### Films that contain copper: density of states near the Fermi level and mean nearest-neighbour distance

Here are 7 films that contain copper. The columns show density of states near the Fermi level and mean nearest-neighbour distance. These are calculated values. The method is vdW-DF-cx, and the program is SIESTA 5.4.2.

```
crystal         crystal structure                    film  DOS within 0.2 eV of the Fermi level (states/eV per atom)  mean nearest-neighbour distance (Å)
CuIr(11-20)                  R-3m                   6.7 Å                                                       1.37                               2.5564
Ti5Co2Cu3(100)                  –  8 Å, Co at the surface                                                       1.12                               2.4519
Ti5Cu3Ag2(100)                  –  8 Å, Ag at the surface                                                       1.04                               2.6208
TiCu(100)                       –  8 Å, Cu at the surface                                                       0.97                               2.5511
Ti5Al2Cu3(100)                  –  8 Å, Al at the surface                                                       0.90                               2.6205
InCuO2(11-20)                 R3m                   5.2 Å                                                       0.78                               1.9656
CuAg(11-20)                  R-3m                   4.1 Å                                                       0.28                               2.5900
```

There is no clear trend between the density of states near the Fermi level and the mean nearest-neighbour distance. High and low values are mixed. The top value of the density of states near the Fermi level belongs to CuIr(11-20): 1.37 states/eV per atom. The bottom value belongs to CuAg(11-20): 0.28 states/eV per atom.